Calculated Debye temperature and elastic constant C33 of crystals that contain aluminium

Below are the Debye temperature and elastic constant C33 of 11 crystals that contain aluminium. The values come from PBE calculations done in CP2K 2026.2, not from measurement.

| crystal | structure | elastic Debye temperature (K) | C33 (GPa) |
|---|---|---|---|
| Li2AlPb | P4/mmm | 220.58 | 57.16 |
| GaAlSb2 | P3m1 | 260.11 | 100.36 |
| AlGaSbP | P3m1 | 316.26 | 130.80 |
| GaAlAs2 | P3m1 | 347.25 | 137.77 |
| Al2NiCu | P4/mmm | 464.57 | 167.19 |
| GaAlP2 | P3m1 | 470.31 | 170.56 |
| AlNi | CsCl type | 506.65 | 207.34 |
| AlIn2N3 | P-3m1 | 557.07 | 391.80 |
| AlB2AsP2 | P3m1 | 673.46 | 283.90 |
| Al2Fe | I4/mmm | 682.21 | 212.87 |
| AlBO3 | R-3c | 1018.93 | 313.52 |

The elastic constant C33 ranges from 57.16 GPa for Li2AlPb to 391.80 GPa for AlIn2N3. In most cases, the crystal with the higher Debye temperature also has the higher elastic constant C33. Against the tendency, the elastic constant C33 of Al2Fe is lower than that of AlIn2N3 (212.87 GPa against 391.80 GPa), even though Al2Fe has the higher Debye temperature (682.21 K against 557.07 K). The 4 crystals that contain gallium have a mean elastic constant C33 of 134.87 GPa, the others one of 233.40 GPa.